Calculated density, formation energy and volume per atom of crystals of space group P1

Table contents: density, formation energy and volume per atom of 8 crystals of space group P1, from SevenNet-0 calculations performed with SevenNet.

```
crystal       density (g/cm³)  formation energy (eV/atom)  volume per atom (Å³)
ScGa2InO6               5.259                     -2.1500                12.479
SiGeN2O                 3.613                     -1.1126                13.304
TiSiGe2N4O2             3.590                     -1.1681                14.305
Nb4As3P                 7.415                     -0.6905                17.563
Al4B4Sb2As5P            4.364                     -0.0346                19.033
CaCuAuSn2               7.639                     -0.4151                23.389
SrCa3In2Pd4             5.899                     -0.7048                24.297
Cd4TeSeS2               5.074                     -0.5804                29.466
```

- Among the listed crystals, volume per atom is largest for Cd4TeSeS2 (29.466 Å³) and smallest for ScGa2InO6 (12.479 Å³).
- Crystals with a higher formation energy tend to have a larger volume per atom.
- Al4B4Sb2As5P deviates from this trend: its formation energy (-0.0346 eV/atom) exceeds that of SrCa3In2Pd4 (-0.7048 eV/atom), yet its volume per atom (19.033 Å³) is smaller than that of SrCa3In2Pd4 (24.297 Å³).
- Averaged over the 3 crystals that contain oxygen, the volume per atom is 13.363 Å³. The other crystals average 22.750 Å³.

The synthesisability of these crystals is outside the scope of such calculations. Some have not been prepared and are known only theoretically.